The table lists the density, mean nearest-neighbour distance and maximum zone-centre phonon frequency without LO shift of 9 elemental crystals. All values were calculated with PBE in VASP 6.6.1.

| crystal | structure | density (g/cm³) | mean nearest-neighbour distance (Å) | max. phonon at Γ, no LO shift (cm⁻¹) |
|---|---|---|---|---|
| In | P6_3/mmc | 6.93 | 3.387 | 106 |
| Si | I4_1/amd | 3.04 | 2.503 | 328 |
| Si | diamond | 2.28 | 2.368 | 502 |
| La | hcp | 6.12 | 3.740 | 71 |
| S | P3_121 | 1.57 | 2.071 | 487 |
| Sn | diamond | 5.35 | 2.882 | 173 |
| Ge | P4_32_12 | 5.61 | 2.518 | 269 |
| Cu | P6_3/mmc | 8.80 | 2.563 | 237 |
| S | P3_221 | 1.57 | 2.071 | 487 |

In most cases, a larger mean nearest-neighbour distance goes with a lower maximum zone-centre phonon frequency without LO shift. Exceptions may occur. One exception is Si (diamond) compared with S (P3_121): Si (diamond) has the larger mean nearest-neighbour distance of the two (2.368 Å against 2.071 Å), yet its maximum zone-centre phonon frequency without LO shift is higher (502 cm⁻¹ against 487 cm⁻¹).